### Crystals of space group C2/m: density of states near the Fermi level and net spin moment per atom from calculation

FLEUR calculations at the LDA level supplied the density of states near the Fermi level and net spin moment per atom of the 8 crystals of space group C2/m collected here. The atomic positions and cell shapes were taken from PBEsol relaxations done beforehand.

| crystal | DOS within 0.2 eV of the Fermi level (states/eV per atom) | net moment per atom (μB) |
|---|---|---|
| CrNiB8 | 0.455 | 0.0 |
| ZrVCo4Si4 | 0.615 | 0.0 |
| AlRuBi2O6 | 0.421 | 0.0 |
| MnCoGe2 | 0.734 | 0.1 |
| CoPd5 | 1.393 | 0.6 |
| CoNi6 | 1.369 | 0.8 |
| Co2NiPt3 | 1.136 | 0.9 |
| Fe3Ni2Pd | 0.974 | 1.5 |

Averaged over the 4 crystals that contain nickel, the net spin moment per atom comes to 0.8 μB. For the others it is 0.2 μB. A larger net spin moment per atom generally goes with a higher density of states near the Fermi level here, although individual crystals may not follow it. One pair that goes against it is Fe3Ni2Pd and CoPd5. Although Fe3Ni2Pd has the larger net spin moment per atom, 1.5 μB compared with 0.6 μB, its density of states near the Fermi level of 0.974 states/eV per atom is lower than the 1.393 states/eV per atom of CoPd5.